This table gives calculated minimum direct gap, ionisation energy and electron affinity for 8 films that contain oxygen. The calculations used PBEsol+D3(BJ) and were run in GPAW. Structural relaxation preceded the calculations and was carried out with LDA.

```
crystal,crystal structure,film,minimum direct gap (eV),ionisation energy (eV),electron affinity (eV)
Si4SO7(110),–,"12 Å, S at the surface",3.16,7.07,4.0
BaSrCuBrO2(11-20),R3m,8.2 Å,1.59,3.04,1.5
Mg2ZnO3(100),P2_1/m,5.1 Å,0.98,6.60,5.6
SiO2(001),–,"9 Å, O at the surface",3.82,7.89,4.1
Si5Se2O8(001),–,"9 Å, Se at the surface",2.36,6.49,4.2
Si4SeO7(110),–,"12 Å, Se at the surface",2.62,6.60,4.1
GaInO3(0001),R-3,18.6 Å,1.89,6.16,4.3
MgZnO2(11-20),R-3m,8.9 Å,1.22,4.77,3.6
```

The largest minimum direct gap belongs to SiO2(001) (3.82 eV), the smallest to Mg2ZnO3(100) (0.98 eV). A higher ionisation energy tends to go with a larger minimum direct gap, although the relation is not strict. Compared with GaInO3(0001), Mg2ZnO3(100) has a higher ionisation energy (6.60 eV versus 6.16 eV) but a smaller minimum direct gap (0.98 eV versus 1.89 eV), contrary to the general pattern.